# Table of longitudinal speed of sound, formation energy and shear modulus for crystals of space group Pmmn

Each row is one of 18 crystals of space group Pmmn. The columns give the longitudinal speed of sound, formation energy and shear modulus. These were calculated in the unnamed code with PBEsol.

\begin{tabular}{lrrr}
\hline
crystal & longitudinal speed of sound (km/s) & formation energy (eV/atom) & shear modulus (GPa) \\
\hline
Nb2Se5 & 2.7 & -0.3879 & 5.58 \\
NaAgCl2 & 3.6 & -1.1339 & 11.38 \\
Ag2GeO3 & 4.5 & -0.7912 & 26.27 \\
NiPtGe & 4.5 & -0.3055 & 52.93 \\
RbV2O5 & 4.7 & -2.4103 & 26.30 \\
CuIr & 4.8 & 0.1251 & 94.58 \\
Ag2SiO3 & 4.9 & -1.3057 & 30.24 \\
KV2O5 & 5.1 & -2.4175 & 29.24 \\
VPdPt & 5.3 & -0.4504 & 111.62 \\
V2O5 & 5.4 & -2.3239 & 30.57 \\
ZrHfO4 & 5.9 & -3.5088 & 70.50 \\
Ta2O5 & 6.2 & -2.8773 & 58.93 \\
RuC2 & 6.3 & 0.5100 & 86.86 \\
VNi4Mo & 6.5 & -0.1952 & 105.33 \\
Nb2O5 & 7.2 & -2.7004 & 54.30 \\
YScN2 & 8.4 & -1.9014 & 138.74 \\
ZrNbC2 & 8.6 & -0.7945 & 196.86 \\
ScZrN2 & 9.0 & -2.0467 & 179.27 \\
\hline
\end{tabular}

Crystals with a higher longitudinal speed of sound mostly have a higher shear modulus. One exception is Nb2O5. It has a higher longitudinal speed of sound than VPdPt (7.2 km/s against 5.3 km/s), but a lower shear modulus (54.30 GPa against 111.62 GPa).